VASP calculations at the PBEsol level provide the gap between filled and empty levels and defect formation energy listed here for 16 oxygen interstitials.

```
crystal    crystal structure                                                                      defect  gap between filled and empty levels (eV)  defect formation energy (eV)
MgO                 wurtzite                                            O interstitial, cell of 37 atoms                                      3.18                         6.710
MoO3                    Pnna                                            O interstitial, cell of 33 atoms                                      1.33                         4.056
Ni3TeO6                   R3                                            O interstitial, cell of 41 atoms                                      0.00                         2.385
MgGeO3                   R32                                            O interstitial, cell of 41 atoms                                      2.95                         2.041
GaInO3                   R3c                                            O interstitial, cell of 41 atoms                                      1.52                         2.013
ZrHf2TiO8                 Pm                                            O interstitial, cell of 25 atoms                                      2.58                         1.701
Li2IrReO6                 R3                                            O interstitial, cell of 41 atoms                                      0.11                         1.611
ScAlN2                  R-3m                                            O interstitial, cell of 29 atoms                                      1.09                         1.020
K2MoO4                spinel                                            O interstitial, cell of 29 atoms                                      3.09                         0.930
Te                    P3_121                                            O interstitial, cell of 28 atoms                                      0.02                        -0.579
Al5GaP6                   Cm                                            O interstitial, cell of 49 atoms                                      1.51                        -1.935
AlGa2P3                I-4m2                                            O interstitial, cell of 31 atoms                                      1.48                        -1.939
GaAlP2                   R3m  O interstitial, +4.5% biaxial strain in the (0001) plane, cell of 29 atoms                                      0.83                        -2.458
Al2In5P7                 R3m                                            O interstitial, cell of 43 atoms                                      1.07                        -2.506
Al3BAs2P2               P3m1                                            O interstitial, cell of 33 atoms                                      0.45                        -2.742
Cs3HF2                  Immm                                            O interstitial, cell of 31 atoms                                      3.17                        -3.521
```

For this set of crystals, defect formation energy and gap between filled and empty levels vary without any clear connection. The highest defect formation energy in the table belongs to the O interstitial in MgO (6.710 eV), the lowest to the O interstitial in Cs3HF2 (-3.521 eV). For the defect energies, the defects are neutral and the reference for exchanged atoms is the pure elements.